Listed below are the densities of states near the Fermi level of 11 crystals of three elements, as calculated with LAK in VASP. Before these calculations, the crystal structures had been relaxed with r2SCAN. The column for mean atomic mass comes straight from the formula of each crystal, not from the calculations.

| crystal | mean atomic mass (u) | DOS within 0.2 eV of the Fermi level (states/eV per atom) |
|---|---|---|
| MnPdO2 (R-3m) | 48.3 | 0.45 |
| WSiC2 (R3m) | 59.0 | 0.38 |
| ZrTa2Si6 (C222) | 69.1 | 0.20 |
| Ta2VN3 (Amm2) | 75.8 | 0.06 |
| AlAgTe2 (P-42_1m) | 97.5 | 0.05 |
| Ta2WN3 (Amm2) | 98.0 | 0.35 |
| NiAg2Sn (P3m1) | 98.3 | 0.34 |
| Hf2SiC (Pmmn) | 99.3 | 0.20 |
| Hf3Cu4Ge2 (P-62m) | 103.9 | 0.30 |
| PtSnSe4 (P2/m) | 104.9 | 0.27 |
| Hf6CN3 (Pm) | 112.5 | 0.31 |

The highest density of states near the Fermi level in the table belongs to MnPdO2, at 0.45 states/eV per atom, and the lowest to AlAgTe2, at 0.05 states/eV per atom. No clear connection between density of states near the Fermi level and mean atomic mass can be seen in these data.